Listed below are the distance to the site's neighbours, density of states near the Fermi level and change in volume per atom of 16 point defects in crystals that contain silicon. The numbers come from calculations with LDA as the method and Quantum ESPRESSO 7.5 as the code.

| crystal | crystal structure | defect | mean distance to neighbours (Å) | DOS within 0.4 eV of the Fermi level (states/eV per atom) | change in volume (%) |
|---|---|---|---|---|---|
| Si2GeSn | P3m1 | 25% In | 2.726 | 0.183 | 4.62 |
| NiPdSi2 | Pmm2 | 25% C | 2.508 | 0.328 | -3.07 |
| Si4GeSn3 | P-43m | 25% Ga | 2.548 | 0.316 | 1.13 |
| CoNi3Si8 | Cmmm | 12.5% As | 2.576 | 0.283 | 3.90 |
| Ti3Co3Si2Ge | P-62m | 25% As | 2.486 | 0.748 | 0.69 |
| TiSi | Pnma | 25% Mg | 2.675 | 0.557 | 4.92 |
| PtSi | Pnma | 25% Sb | 2.799 | 0.303 | 9.79 |
| W4Si5Ge3 | Amm2 | 20% Al | 2.651 | 0.250 | 1.17 |
| Pt2Si | P-62m | 16.7% Ni | 2.679 | 0.266 | -3.06 |
| Ti4Si3Ge | Cmmm | 25% Sc | 2.804 | 0.666 | 4.13 |
| SiGeSn2 | R3m | 14.3% In | 2.660 | 0.171 | 0.69 |
| Pt5SiSb | P4/mmm | 20% Ir | 2.430 | 0.286 | -1.16 |
| LaIrSi3 | I4mm | 16.7% Al | 2.602 | 0.315 | 1.72 |
| Ta5Si3 | I4/mcm | 10% Nb | 2.531 | 0.370 | 0.15 |
| HfTi3Si8 | C222 | V-doped, cell of 24 atoms | 2.634 | 0.307 | -1.26 |
| Si2GeC | Cm | 11.1% B | 1.978 | 0.110 | 0.62 |

The change in volume per atom and the density of states near the Fermi level show no clear relation in this table. Splitting the table into the 4 crystals that contain titanium and the rest gives mean density of states near the Fermi level values of 0.570 states/eV per atom and 0.265 states/eV per atom.